The maximum gap near the Fermi level, defect formation energy and maximum atomic spin moment tabulated here were calculated for 10 point defects in crystals that contain bromine. The calculations used PBE and were run in GPAW.

| crystal | crystal structure | defect | max. gap near the Fermi level (eV) | defect formation energy (eV) | max. spin moment of an atom (μB) |
|---|---|---|---|---|---|
| LiCrAsBr | P3m1 | Cr-on-Li antisite, cell of 36 atoms | 0.30 | 2.274 | 3.449 |
| K2PtBr4 | P4/mmm | Pt-on-Br antisite, +2.4% biaxial strain in the (001) plane, cell of 28 atoms | 0.95 | 4.646 | 0.589 |
| CsAuBr3 | I4/mmm | Au vacancy (4-fold site), cell of 29 atoms | 1.21 | 1.115 | 0.233 |
| CsKPdBr4 | Pmmm | Br vacancy, cell of 27 atoms | 1.51 | 1.975 | 0.581 |
| SrBr2 | Pnma | Br-on-Sr antisite, cell of 24 atoms | 2.65 | 0.755 | 0.241 |
| K3BrCl2 | P-3m1 | Br vacancy, cell of 35 atoms | 3.70 | 4.133 | 0.007 |
| Cs2Rb2BrCl3 | Pmm2 | Cl vacancy (next to 2 Br, 4 Cl, 4 Cs and 4 Rb), +0.8% biaxial strain in the (100) plane, cell of 31 atoms | 3.76 | 4.391 | 0.008 |
| CsKBr2 | R-3m | K vacancy, cell of 27 atoms | 4.35 | 4.653 | 0.071 |
| CsBr | I4/mmm | Cs vacancy, −1.5% biaxial strain in the (001) plane, cell of 31 atoms | 4.38 | 0.939 | 0.080 |
| Na6BrCl5 | Cmmm | Na vacancy (site 3 of 4), cell of 23 atoms | 4.83 | 4.601 | 0.154 |

There is a general tendency for the maximum atomic spin moment to be smaller where the maximum gap near the Fermi level is larger, although the pattern is not strict. The Na vacancy in Na6BrCl5 and the Br vacancy in K3BrCl2 illustrate an exception: the maximum gap near the Fermi level of the Na vacancy in Na6BrCl5 (4.83 eV) is larger than that of the Br vacancy in K3BrCl2 (3.70 eV), but the maximum atomic spin moment of the Na vacancy in Na6BrCl5 (0.154 μB) is larger than that of the Br vacancy in K3BrCl2 (0.007 μB). The largest maximum gap near the Fermi level in the table belongs to the Na vacancy in Na6BrCl5 (4.83 eV). The smallest maximum gap near the Fermi level belongs to the Cr-on-Li antisite in LiCrAsBr (0.30 eV). The defects considered carry no charge. Their energies assume that atoms are exchanged with the pure elements.